Computed band gaps for crystals of space group P6_3/mmc

Calculations with HSE06@PBE in GPAW 26.7.0 gave the band gaps of 7 crystals of space group P6_3/mmc, which are collected in the table below. The structures used here had previously been relaxed with PBE. The mean atomic mass did not come from the calculations. It was obtained directly from the formula of each crystal.

| crystal | mean atomic mass (u) | band gap (eV) |
|---|---|---|
| Si | 28 | 1.0 |
| CaClF | 32 | 7.2 |
| Li3As | 24 | 1.2 |
| LiBeAs | 30 | 2.0 |
| K3As | 48 | 0.7 |
| RbCl | 60 | 5.8 |
| LiBeSb | 46 | 1.5 |

The band gap ranged from 0.7 eV for K3As to 7.2 eV for CaClF. The band gap and the mean atomic mass did not appear to be related in any clear way for these crystals. Averaged over the 3 crystals that contain arsenic, the band gap was 1.3 eV, and over the remaining ones 3.9 eV.